I calculated the density and volume per atom of 13 crystals that contain chromium with PET-OMat-S in UPET 0.3.1. The results are in the table. The mean atomic masses are taken from the formulas and were not calculated.

| crystal | structure | mean atomic mass (u) | density (g/cm³) | volume per atom (Å³) |
|---|---|---|---|---|
| CrSb | zinc blende | 87 | 5.017 | 28.8 |
| CrTe | NiAs type | 90 | 6.403 | 23.3 |
| CrSe | NiAs type | 65 | 5.560 | 19.6 |
| NbCrP8 | C2 | 39 | 4.028 | 16.2 |
| HfNbCr2Mo4 | P4/mmm | 95 | 10.139 | 15.5 |
| V2CrRh5 | Amm2 | 84 | 10.203 | 13.6 |
| Ta2CrRuN2 | P4mm | 90 | 12.867 | 11.7 |
| CrCo2Pd3O6 | C2/m | 49 | 7.415 | 10.9 |
| ScCrFeCoO6 | R3 | 31 | 4.975 | 10.3 |
| CrO2 | P4_2/mnm | 28 | 4.655 | 10.0 |
| Ti2CrCN2 | P-3m1 | 31 | 5.468 | 9.5 |
| Cr2WMoN4 | P2/m | 55 | 9.811 | 9.3 |
| CrC2 | P6_422 | 25 | 5.841 | 7.2 |

CrSb has the largest volume per atom in the table (28.8 Å³). The smallest volume per atom belongs to CrC2 (7.2 Å³). As a tendency, a higher mean atomic mass goes with a larger volume per atom.

Not every pair follows the tendency. Ta2CrRuN2 has a higher mean atomic mass than CrSe (90 u against 65 u), yet its volume per atom of 11.7 Å³ is smaller than the 19.6 Å³ of CrSe. HfNbCr2Mo4 is another exception. Its mean atomic mass is higher than that of CrSb (95 u against 87 u), yet its volume per atom is smaller (15.5 Å³ against 28.8 Å³).